Listed here are 10 point defects in crystals that contain nitrogen with their change in volume per atom and distance to the site's neighbours. I obtained every value from PET-MAD-S 1.6 calculations run in UPET.

\begin{tabular}{lrrrr}
\hline
crystal & crystal structure & defect & change in volume (\%) & mean distance to neighbours (Å) \\
\hline
Sc3GaInN5 & Cm & Mg-doped, cell of 30 atoms & -0.70 & 2.2483 \\
AlGa2As2N & I-4m2 & Zn-doped, cell of 30 atoms & -0.31 & 2.1979 \\
AlGaIn2N4 & I-4 & Sn-doped, cell of 32 atoms & -0.30 & 2.0938 \\
Al2PN & R-3m & 14.3\% C & 0.01 & 2.0787 \\
HfMoN2 & P-6m2 & Zr-doped, cell of 36 atoms & 0.26 & 2.3099 \\
Zr2Hf3N5 & Immm & 10\% C & 0.90 & 2.2577 \\
TiNb2CN2 & Imm2 & 25\% Hf & 1.14 & 2.2318 \\
YSc4InN6 & C2 & S-doped, cell of 36 atoms & 3.08 & 2.4993 \\
Hf8N5 & P-4m2 & P-doped, cell of 26 atoms & 3.76 & 2.4068 \\
Nb5MoN6 & P-6m2 & 20\% Bi & 13.46 & 2.8185 \\
\hline
\end{tabular}

I see a general tendency for distance to the site's neighbours and change in volume per atom to increase together. The tendency does not hold for Mg-doped Sc3GaInN5 and Al2PN with 14.3% C. Although Mg-doped Sc3GaInN5 has the larger distance to the site's neighbours, 2.2483 Å compared with 2.0787 Å, its change in volume per atom of −0.70 % is smaller than the 0.01 % of Al2PN with 14.3% C.